# Crystals of space group C2: band gap and formation energy

Here 10 crystals of space group C2 are compared by their band gap and formation energy, each value calculated with HSE06 as implemented in VASP 6.6.1.

| crystal | band gap (eV) | formation energy (eV/atom) |
|---|---|---|
| Mg2Ge2SbAs2P | 1.456 | -0.29 |
| AlGa3Ag4Te8 | 1.346 | -0.43 |
| CaCu2GeSe2S2 | 2.197 | -0.82 |
| BeAg2SiS4 | 2.368 | -0.55 |
| Li2Ga2TeO3 | 2.952 | -1.67 |
| ZnSiSbAs | 1.065 | -0.13 |
| AlGa3Ag4Se8 | 1.616 | -0.63 |
| In2Ag2Te3Se | 0.959 | -0.45 |
| Ga2Au2TeS3 | 1.617 | -0.41 |
| AlGa3Ag4S8 | 2.476 | -0.69 |

Band gap and formation energy tend to move in opposite directions here, a larger band gap mostly coming with a lower formation energy. Mg2Ge2SbAs2P runs against this trend. Its band gap is larger than that of In2Ag2Te3Se (1.456 eV against 0.959 eV), yet its formation energy is higher (-0.29 eV/atom against -0.45 eV/atom). Along AlGa3Ag4S8 -0.69 eV/atom, AlGa3Ag4Se8 -0.63 eV/atom, AlGa3Ag4Te8 -0.43 eV/atom, where one element moves down its group, the formation energy goes up with each step.